The table lists 11 magnesium vacancies. For each, it gives the outward shift of the neighbours, maximum shift of a host atom and maximum atomic spin moment. The values were calculated with PBEsol in VASP 6.6.1.

| crystal | crystal structure | defect | mean outward shift of neighbours (Å) | max. shift of a host atom (Å) | max. spin moment of an atom (μB) |
|---|---|---|---|---|---|
| MgSe | zinc blende | Mg vacancy, cell of 31 atoms | -0.07 | 0.07 | 0.23 |
| MgGeO3 | R-3 | Mg vacancy, cell of 39 atoms | 0.09 | 0.12 | 0.24 |
| Mg2GeO4 | spinel | Mg vacancy, cell of 27 atoms | 0.10 | 0.13 | 0.27 |
| Mg5ZnO6 | C2/m | Mg vacancy (site 1 of 3), cell of 23 atoms | 0.12 | 0.14 | 0.23 |
| MgAlInO4 | R3m | Mg vacancy, cell of 27 atoms | 0.12 | 0.13 | 0.33 |
| Mg6ZnO7 | C2/m | Mg vacancy (site 3 of 3), cell of 41 atoms | 0.14 | 0.19 | 0.24 |
| MgSiN2 | Pna2_1 | Mg vacancy, cell of 31 atoms | 0.16 | 0.24 | 0.28 |
| MgZnCdO3 | Cm | Mg vacancy, +1% biaxial strain in the (11-20) plane, cell of 23 atoms | 0.16 | 0.19 | 0.18 |
| Mg3CdO4 | Pm-3m | Mg vacancy, cell of 31 atoms | 0.17 | 0.18 | 0.00 |
| MgO | wurtzite | Mg vacancy, cell of 47 atoms | 0.23 | 0.32 | 0.34 |
| MgZnO2 | Pmc2_1 | Mg vacancy, cell of 31 atoms | 0.25 | 0.45 | 0.27 |

We saw a tendency in the table. Where the outward shift of the neighbours was larger, the maximum shift of a host atom was mostly larger too. An exception appeared with the Mg vacancy in Mg3CdO4. Its outward shift of the neighbours of 0.17 Å exceeded the 0.14 Å of the Mg vacancy in Mg6ZnO7. Its maximum shift of a host atom of 0.18 Å was nonetheless smaller than that of the Mg vacancy in Mg6ZnO7, which was 0.19 Å.